I ran r2SCAN+rVV10 calculations in VASP 6.6.1 for 12 films with (110) faces, and the table gives their work function and density of states near the Fermi level. I took the structures from an earlier relaxation with PBE.

```
crystal,crystal structure,film,work function (eV),DOS within 0.2 eV of the Fermi level (states/eV per atom)
CaGa2C2(110),P2/m,10.2 Å,3.469,0.218
WSiGe(110),Cmcm,12.1 Å,4.699,0.377
MnPtSb(110),half-Heusler,8.8 Å,4.652,0.417
HfTi2N3(110),I4/mmm,8.7 Å,2.418,0.464
Ta2NbSiC2(110),I4mm,4.4 Å,4.352,0.498
LiMg2Ag(110),Heusler,7.1 Å,3.864,0.502
TiRu(110),CsCl type,10.9 Å,4.656,0.621
MnFeNi4Si2(110),–,"8 Å, Fe at the surface",4.789,0.637
TiZnNiCu(110),P4mm,8.6 Å,4.378,0.669
GaCo(110),CsCl type,8.2 Å,4.991,0.690
HfCoSi(110),half-Heusler,10.2 Å,3.983,0.726
ScAg(110),CsCl type,4.9 Å,3.740,1.055
```

Of the crystals in the table, ScAg(110) has the highest density of states near the Fermi level, at 1.055 states/eV per atom, and CaGa2C2(110) has the lowest density of states near the Fermi level, at 0.218 states/eV per atom. I see no clear connection between the density of states near the Fermi level and the work function of these crystals.